# Crystals that contain silicon compared by volume per atom, formation energy and band gap

This table gives calculated volume per atom, formation energy and band gap of 14 crystals that contain silicon. The calculations were done with mBEEF in VASP.

| crystal | structure | volume per atom (Å³) | formation energy (eV/atom) | band gap (eV) |
|---|---|---|---|---|
| HfSiO4 | I4_1/amd | 10.6 | -3.47 | 5.99 |
| SiGeO4 | I-4 | 15.4 | -2.49 | 5.55 |
| ZrSiO4 | F-43m | 23.0 | -3.35 | 5.16 |
| HfSiO4 | F-43m | 22.5 | -3.39 | 5.12 |
| SnSiO4 | I-4 | 18.1 | -2.28 | 3.78 |
| CdSiO3 | R-3c | 9.2 | -2.03 | 3.34 |
| TiSiO4 | I-4m2 | 10.0 | -3.04 | 2.51 |
| MgCu2SiS4 | I-42m | 18.7 | -0.81 | 2.36 |
| Cd2SiSnP4 | I-4 | 23.4 | -0.19 | 1.68 |
| CuSiO3 | R3c | 8.4 | -1.77 | 0.00 |
| ZrTiSi | P-62m | 17.4 | -0.79 | 0.00 |
| HfTi5Si4 | P4/m | 15.4 | -0.71 | 0.00 |
| TiTaSi | P-62m | 15.4 | -0.56 | 0.00 |
| SiSnAs2 | I-42d | 24.3 | 0.13 | 0.00 |

For most crystals, the larger the band gap, the lower the formation energy. Compare Cd2SiSnP4 and CuSiO3. With 1.68 eV, the band gap of Cd2SiSnP4 is larger than the 0.00 eV of CuSiO3, yet its formation energy, -0.19 eV/atom, is higher than -1.77 eV/atom.

The tendency likewise fails for SiGeO4 and HfSiO4 (F-43m). With 5.55 eV against 5.12 eV, SiGeO4 has the larger band gap, while its formation energy (-2.49 eV/atom) is higher than that of HfSiO4 (F-43m) (-3.39 eV/atom). Averaged over the 8 crystals that contain oxygen, the band gap is 3.93 eV. For the remaining crystals it is 0.67 eV.